**Table of density and volume per atom for crystals of space group P6/mmm**

This table gives the density and volume per atom of 13 crystals of space group P6/mmm. The values come from CHGNet 0.3.0 calculations run in the chgnet package. The mean atomic mass was taken from the formula, not from the calculations.

```
crystal	density (g/cm³)	mean atomic mass (u)	volume per atom (Å³)
BaAu5	13.4	187.03	23.2
LaPt5	16.1	185.72	19.2
BaSn5	6.2	121.81	32.7
LaPd5	9.8	111.83	19.0
LaCu5	8.0	76.11	15.8
ErSi2	6.6	74.48	18.8
LaCo5	8.3	72.26	14.5
LaNi5	8.4	72.06	14.2
SrScCu10	7.1	64.00	15.0
ScNi5	7.3	56.40	12.8
Ti	4.6	47.87	17.4
NbB2	6.7	38.18	9.4
CrB2	5.5	24.54	7.5
```

As a rule, a higher mean atomic mass comes with a larger volume per atom. The trend is clear but not strict. Against the trend, the volume per atom of LaCo5 is smaller than that of Ti, at 14.5 Å³ against 17.4 Å³. This holds although the mean atomic mass of LaCo5 is higher, at 72.26 u against 47.87 u.